Using SIESTA at the vdW-DF2 level, we have calculated the minimum direct gap, electron affinity and ionisation energy of 6 sheets that contain sulfur. The results are collected in the table below. The crystal structures had previously been relaxed with PBE+D3(BJ).

```
crystal	form	minimum direct gap (eV)	electron affinity (eV)	ionisation energy (eV)
Ga2SeS	2 layers	1.83	4.050	5.838
MoSeS	single layer	1.59	4.206	5.794
W4MoS10	single layer	1.88	4.237	6.116
In3Se2S	2 layers	1.20	4.754	5.889
HfS3	single layer	1.26	5.050	6.228
ZrHfS4	2 layers	1.07	5.519	6.585
```

- A larger electron affinity is, for the most part, accompanied by a smaller minimum direct gap.
- Comparing W4MoS10 with Ga2SeS illustrates a departure from the trend. With an electron affinity of 4.237 eV against 4.050 eV, W4MoS10 might be expected to follow the pattern, yet its minimum direct gap of 1.88 eV is larger than the 1.83 eV found for Ga2SeS.
- W4MoS10 shows the largest minimum direct gap of the set (1.88 eV). At the other end lies ZrHfS4, with 1.07 eV.